This table covers 9 crystals that contain indium. For each, it gives the Young's modulus and formation energy. We calculated them with PBEsol in VASP.

| crystal | structure | Young's modulus (GPa) | formation energy (eV/atom) |
|---|---|---|---|
| Al2GaInSb3As | Pm | 68.6 | -0.1311 |
| InTe | Pnnm | 60.5 | -0.2696 |
| LuIn2Si | P4/mmm | 84.3 | -0.3104 |
| NbIn3N4 | Pm-3m | 198.2 | 0.0365 |
| AlInAg2Te4 | I-4 | 42.8 | -0.2580 |
| AlIn2AsP2 | Cm | 88.2 | -0.2882 |
| GaIn3Sb3P | Pm | 57.7 | -0.0675 |
| In2Te5 | I4/m | 36.4 | -0.1959 |
| Al2InAsP2 | P3m1 | 96.6 | -0.3825 |

We find no clear link between the formation energy and the Young's modulus here. In this table, the formation energy of NbIn3N4 is the highest, at 0.0365 eV/atom. That of Al2InAsP2 is the lowest, at -0.3825 eV/atom.